### Table of volume per atom and formation energy for crystals that contain lutetium

Calculated values, SevenNet-l3i5 in SevenNet 0.13.0: volume per atom and formation energy for 8 crystals that contain lutetium, one row per crystal. Unlike the other columns, the mean atomic mass is not computed but read off the formula.

```
crystal           volume per atom (Å³)  mean atomic mass (u)  formation energy (eV/atom)
LuB6 (Pm-3m)                     9.667                    34                     -0.3236
LuYAl2O6 (Pmma)                 10.282                    41                     -3.3024
Lu2MgO4 (I4/mmm)                11.736                    63                     -3.0696
LuGa4In3O12 (R3)                12.073                    50                     -1.8541
LuYTa2O8 (C2)                   12.320                    63                     -3.2643
LuNi5 (P6/mmm)                  13.208                    78                     -0.3621
LuTaO4 (Cmc2_1)                 13.400                    70                     -3.1983
LaLuMgGe2 (Cmmm)                23.673                    97                     -0.7301
```

- Crystals with a larger volume per atom mostly have a higher mean atomic mass as well, though not in every case.
- Compare LuGa4In3O12 and Lu2MgO4. The volume per atom of LuGa4In3O12 is larger (12.073 Å³ against 11.736 Å³), and still its mean atomic mass is lower (50 u against 63 u).
- The volume per atom runs from 9.667 Å³ for LuB6 up to 23.673 Å³ for LaLuMgGe2.